# Summary of density, formation energy, volume per atom and minimum direct gap for crystals that contain oxygen

For 10 crystals that contain oxygen, the density, formation energy, volume per atom and minimum direct gap were calculated with optB88-vdW, using SIESTA 5.4.2, and are summarised in the table.

| crystal | density (g/cm³) | formation energy (eV/atom) | volume per atom (Å³) | minimum direct gap (eV) |
|---|---|---|---|---|
| Cu2O (Pn-3m) | 5.97 | -0.491 | 13.3 | 0.506 |
| LiBiO3 (R-3) | 6.71 | -1.299 | 13.1 | 0.840 |
| Zn2CdGeO4 (Pm) | 5.97 | -1.524 | 13.2 | 1.842 |
| Sn2Pb4P2O13 (Imm2) | 8.08 | -1.591 | 13.1 | 1.165 |
| LuSiO (R-3m) | 7.34 | -2.327 | 16.5 | 1.178 |
| ScTi2AuO6 (I-42m) | 6.50 | -2.800 | 11.1 | 1.158 |
| ZrHfGe2O8 (I-4) | 7.02 | -2.805 | 10.7 | 3.762 |
| BaO (NiAs type) | 6.11 | -2.989 | 20.8 | 2.507 |
| Ta2O5 (Cmmm) | 7.46 | -3.149 | 14.0 | 2.721 |
| LuYO3 (P3m1) | 7.76 | -3.893 | 13.3 | 4.186 |

The minimum direct gap is largest for LuYO3, with 4.186 eV, and smallest for Cu2O, with 0.506 eV. On the whole, the minimum direct gap is smaller where the formation energy is higher, although the tendency is not strict. An exception is seen for Zn2CdGeO4 and ScTi2AuO6: Zn2CdGeO4 has the higher formation energy of the two (-1.524 eV/atom against -2.800 eV/atom), yet its minimum direct gap is larger (1.842 eV against 1.158 eV). A similar formation energy does not imply a similar minimum direct gap: ScTi2AuO6 and ZrHfGe2O8, with -2.800 eV/atom and -2.805 eV/atom, have a minimum direct gap of 1.158 eV and 3.762 eV, respectively.